Below are PBEsol values of surface energy, mean nearest-neighbour distance and work function for 8 films with (010) faces, all calculated with Quantum ESPRESSO 7.5.

| crystal | crystal structure | film | surface energy (J/m²) | mean nearest-neighbour distance (Å) | work function (eV) |
|---|---|---|---|---|---|
| Ta2W(010) | Fmmm | 11.5 Å | 2.88 | 2.74 | 4.90 |
| TaW3(010) | Cmmm | 6.8 Å | 3.47 | 2.71 | 4.94 |
| Ta2WMo2(010) | Fmmm | 9.1 Å | 2.96 | 2.70 | 4.78 |
| WMoSi3Ge(010) | Amm2 | 9.1 Å | 2.33 | 2.53 | 4.38 |
| Ta2AsP(010) | Imm2 | 10.2 Å | 2.85 | 2.51 | 4.74 |
| NiCu2Pt(010) | C2/m | 7.9 Å | 2.34 | 2.47 | 4.85 |
| HfTi3N2(010) | Amm2 | 6.9 Å | 2.42 | 2.05 | 3.65 |
| FeNiB(010) | Ima2 | 5.0 Å | 3.24 | 2.00 | 4.08 |

Of all entries, TaW3(010) has the largest work function, at 4.94 eV, and HfTi3N2(010) the smallest work function, at 3.65 eV. Crystals with a larger work function tend to have a larger mean nearest-neighbour distance as well. NiCu2Pt(010) runs against this trend: its work function is larger than that of WMoSi3Ge(010) (4.85 eV against 4.38 eV), yet its mean nearest-neighbour distance is smaller (2.47 Å against 2.53 Å).